The numbers in this table are calculated, not measured: band gap and maximum atomic spin moment for 8 crystals that contain oxygen, from HSEsol runs in VASP. The structures used here were relaxed with r2SCAN first. Mean atomic mass is worked out from the formula, not computed in the runs.

```
crystal    structure  mean atomic mass (u)  band gap (eV)  max. spin moment of an atom (μB)
MnSO4           Cmcm                    25           4.77                               4.6
CrAsO4          Cmcm                    32           3.05                               2.9
TiNbO4         I-4m2                    34           0.00                               0.6
Ca2RuO4         Cmce                    35           0.00                               1.5
Sr2TiVO6      P4/mmm                    37           0.00                               1.0
ZnCuSn2O6         R3                    46           0.00                               0.7
TiTaO4          Cmmm                    49           0.00                               0.7
ZrRuPb2O6      Fm-3m                    70           0.00                               1.5
```

Maximum atomic spin moment and band gap tend to go up together here: where the maximum atomic spin moment is larger, the band gap is mostly larger as well. MnSO4 comes out with the largest maximum atomic spin moment, 4.6 μB. The smallest maximum atomic spin moment belongs to TiNbO4, at 0.6 μB.